### Elastic constant C13 and Young's modulus across a set of crystals that contain boron

Here are 7 crystals that contain boron with their elastic constant C13 and Young's modulus. Every value comes from a PET-MAD-S 1.6 calculation in UPET.

| crystal | structure | C13 (GPa) | Young's modulus (GPa) |
|---|---|---|---|
| NbVBC | P3m1 | 127 | 429 |
| B2PN | R3m | 99 | 395 |
| B3SbAsP | P3m1 | 44 | 258 |
| AlB3AsP3 | P3m1 | 41 | 222 |
| Al2GaInBP5 | R3m | 43 | 122 |
| Al2InBAs4 | R3m | 39 | 97 |
| GaIn2B3Sb6 | P3m1 | 42 | 78 |

The highest Young's modulus belongs to NbVBC, at 429 GPa, and the lowest Young's modulus to GaIn2B3Sb6, at 78 GPa. A higher Young's modulus usually comes with a higher elastic constant C13 here, with some exceptions. The trend fails for AlB3AsP3 and Al2GaInBP5. AlB3AsP3 leads in Young's modulus, 222 GPa to 122 GPa, and yet its elastic constant C13 of 41 GPa is lower than the 43 GPa of Al2GaInBP5.